## Computed volume per atom and formation energy for crystals of space group I4/mmm

For 8 crystals of space group I4/mmm, the volume per atom and formation energy were calculated with PET-OMat-S. The calculations were performed with UPET, and the results are collected in the table. Mean atomic masses were obtained from the chemical formulas rather than from the calculations.

| crystal | volume per atom (Å³) | formation energy (eV/atom) | mean atomic mass (u) |
|---|---|---|---|
| YC2 | 14.0 | −0.2928 | 37.64 |
| YAl8Ni4 | 14.4 | −0.6009 | 41.50 |
| NiRu2Si6 | 14.6 | −0.3281 | 47.70 |
| CaLiZr2Pt12 | 16.3 | −0.7845 | 160.65 |
| PtGe2 | 17.4 | −0.0079 | 113.45 |
| SrAg2Si2 | 20.5 | −0.2981 | 71.91 |
| LaSi2 | 25.6 | −0.2438 | 65.03 |
| Cs2SnI4Br2 | 46.1 | −1.1709 | 116.88 |

With 46.1 Å³, Cs2SnI4Br2 has the largest volume per atom of all crystals in the table, whereas the volume per atom of YC2 is smallest, at 14.0 Å³. In general, a higher mean atomic mass is accompanied by a larger volume per atom. An exception to this trend is CaLiZr2Pt12: its mean atomic mass is higher than that of LaSi2 (160.65 u vs 65.03 u), yet its volume per atom is smaller (16.3 Å³ vs 25.6 Å³).